Below are 6 crystals that contain nickel. For each, the maximum atomic spin moment, density of states near the Fermi level and Fermi velocity were calculated. The calculations used revPBE in Quantum ESPRESSO. Relaxation of the structures was done first, with PBE.

| crystal | structure | max. spin moment of an atom (μB) | DOS within 0.2 eV of the Fermi level (states/eV per atom) | mean Fermi velocity (×10⁵ m/s) |
|---|---|---|---|---|
| MnNi3 | Cu3Au type | 3.22 | 0.95 | 2.8 |
| Co2NiRh | Pmm2 | 1.94 | 0.97 | 2.8 |
| Co2NiIr | Pmm2 | 1.94 | 1.02 | 2.7 |
| VNi2Sn | Heusler | 0.00 | 1.08 | 2.2 |
| Co2NiRu | Pmm2 | 1.83 | 1.19 | 2.4 |
| AlCoNi | half-Heusler | 0.90 | 1.54 | 1.8 |

Crystals with a larger maximum atomic spin moment mostly have a higher Fermi velocity as well. AlCoNi is an exception. Its maximum atomic spin moment is larger than that of VNi2Sn, 0.90 μB against 0.00 μB. Yet its Fermi velocity is lower, 1.8 ×10⁵ m/s against 2.2 ×10⁵ m/s. The maximum atomic spin moment ranges from 0.00 μB for VNi2Sn to 3.22 μB for MnNi3.